**Crystals of space group P3m1 that contain platinum: transverse speed of sound, mean nearest-neighbour distance, elastic constant C33 and elastic constant C12**

13 crystals of space group P3m1 that contain platinum are listed below with their transverse speed of sound, mean nearest-neighbour distance, elastic constant C33 and elastic constant C12. All values were calculated with SevenNet-0 in SevenNet.

| crystal | transverse speed of sound (km/s) | mean nearest-neighbour distance (Å) | C33 (GPa) | C12 (GPa) |
|---|---|---|---|---|
| CoNiPt | 2.362 | 2.5156 | 402.7 | 200.15 |
| Fe2NiPt | 1.909 | 2.4863 | 393.4 | 233.13 |
| Co3NiPt | 1.631 | 2.3759 | 360.0 | 174.77 |
| MnFe2Pt | 2.099 | 2.5353 | 322.1 | 135.13 |
| MnCo9PtRu | 2.232 | 2.4863 | 312.6 | 171.83 |
| FeNiPt | 1.737 | 2.5148 | 299.2 | 215.10 |
| CoPdPt | 2.157 | 2.6144 | 279.6 | 138.73 |
| MnCo9PdPt | 2.184 | 2.5058 | 263.6 | 139.67 |
| AlCuPt | 1.649 | 2.5282 | 246.6 | 147.09 |
| NiCu3PtIr | 1.972 | 2.5755 | 241.9 | 190.45 |
| Al6NiCuPt2 | 2.158 | 2.4806 | 210.6 | 116.05 |
| Al3CuPt | 1.952 | 2.4963 | 205.4 | 107.48 |
| NiAg2Pt | 1.677 | 2.6765 | 181.3 | 159.09 |

In this set, the transverse speed of sound is no guide to the elastic constant C33. Averaged over the 3 crystals that contain manganese, the transverse speed of sound is 2.172 km/s. Averaged over the others, it is 1.920 km/s.